# Calculated electron affinity, ionisation energy, band gap and mean nearest-neighbour distance of films that contain nitrogen

Each row gives the calculated electron affinity, ionisation energy, band gap and mean nearest-neighbour distance of one of 9 films that contain nitrogen (r2SCAN, VASP 6.6.1).

```
crystal          crystal structure    film  electron affinity (eV)  ionisation energy (eV)  band gap (eV)  mean nearest-neighbour distance (Å)
NbN(110)                    I4_1md   7.1 Å                     2.5                     2.8           0.22                                 2.13
Sc4InN5(110)                I4/mmm   9.0 Å                     2.7                     3.9           1.25                                 2.21
AlN(110)                 rock salt  15.7 Å                     3.1                     4.7           1.65                                 1.97
Al2InPN2(11-20)               P3m1   6.9 Å                     4.3                     5.1           0.82                                 1.96
InAlN2(11-20)                  R3m   8.3 Å                     4.1                     5.2           1.13                                 1.91
AlB3P2N2(010)                   Cm   4.6 Å                     4.8                     5.5           0.70                                 1.65
LiSi2N3(110)                Cmc2_1   9.2 Å                     1.5                     5.7           4.17                                 1.74
CsCSN(100)                    Pnma  12.3 Å                     0.9                     5.8           4.87                                 1.79
SiN2(001)                     Pa-3   8.9 Å                     2.2                     6.1           3.87                                 1.60
```

Of all entries, Sc4InN5(110) has the largest mean nearest-neighbour distance, at 2.21 Å, while SiN2(001) has the smallest, at 1.60 Å. Crystals with a larger mean nearest-neighbour distance mostly have a lower ionisation energy. The trend fails for CsCSN(100) against AlB3P2N2(010). With the larger mean nearest-neighbour distance (1.79 Å against 1.65 Å), CsCSN(100) has the higher ionisation energy (5.8 eV against 5.5 eV).